Table of calculated maximum shift of a host atom and outward shift of the neighbours: point defects in crystals that contain gallium

This memo collects calculated maximum shift of a host atom and outward shift of the neighbours for 11 point defects in crystals that contain gallium. The calculations were run with PBEsol in the unnamed code.

| crystal | crystal structure | defect | max. shift of a host atom (Å) | mean outward shift of neighbours (Å) |
|---|---|---|---|---|
| GaAlP2 | I-42d | Ga-on-Al antisite, cell of 32 atoms | 0.005 | −0.004 |
| AlGa5As3P3 | Cm | As-on-P antisite (site 1 of 3), cell of 36 atoms | 0.069 | 0.064 |
| VGaC2 | Cm | C vacancy (site 8 of 10), cell of 39 atoms | 0.175 | −0.004 |
| Ga3AlN4 | P3m1 | Ga vacancy (site 2 of 3), cell of 31 atoms | 0.238 | 0.186 |
| Mg6GaSb | Pmm2 | Mg vacancy (site 4 of 4), cell of 31 atoms | 0.296 | −0.061 |
| Ga7InAs8 | Cm | Ga vacancy (site 6 of 7), cell of 31 atoms | 0.310 | −0.267 |
| Al2GaInN4 | Cm | Al vacancy (site 4 of 4), cell of 31 atoms | 0.332 | 0.300 |
| Ga2CdTe4 | I-4 | Cd vacancy, cell of 34 atoms | 0.417 | −0.384 |
| AlGaIn2P4 | Cm | P vacancy (site 5 of 8), cell of 31 atoms | 0.532 | −0.196 |
| GaIn5SbAs5 | P3m1 | Ga vacancy, cell of 47 atoms | 0.686 | −0.147 |
| Rb4VGaF12 | P-3m1 | F vacancy (1-fold site), cell of 35 atoms | 0.781 | 0.162 |

No consistent pattern links the maximum shift of a host atom to the outward shift of the neighbours here. The largest maximum shift of a host atom in the table belongs to the F vacancy in Rb4VGaF12 (0.781 Å), and the smallest belongs to the Ga-on-Al antisite in GaAlP2 (0.005 Å).